**Values of band gap and effective electron mass across crystals that contain oxygen**

Calculations with PBEsol in FLEUR give the band gap and effective electron mass of 6 crystals that contain oxygen, collected in the table. The crystal structures were relaxed beforehand with r2SCAN.

| crystal | structure | band gap (eV) | electron mass (mₑ) |
|---|---|---|---|
| Ta2ZnO6 | P4_2/mnm | 2.8 | 0.9 |
| Ca2ZrTiO6 | Fm-3m | 2.4 | 0.6 |
| HfGeO4 | R-3m | 1.6 | 0.4 |
| Sn2SeO3 | R-3m | 1.6 | 0.3 |
| AlCdNO | Pmc2_1 | 0.7 | 0.2 |
| Si2GeSnO8 | Cmmm | 2.6 | 0.3 |

Among these crystals, the band gap of Ta2ZnO6 is largest, at 2.8 eV. That of AlCdNO is smallest, at 0.7 eV. In most cases, the effective electron mass is larger where the band gap is larger. Si2GeSnO8 departs from this trend: its band gap of 2.6 eV exceeds the 1.6 eV of HfGeO4, yet its effective electron mass of 0.3 mₑ is smaller than the 0.4 mₑ of HfGeO4.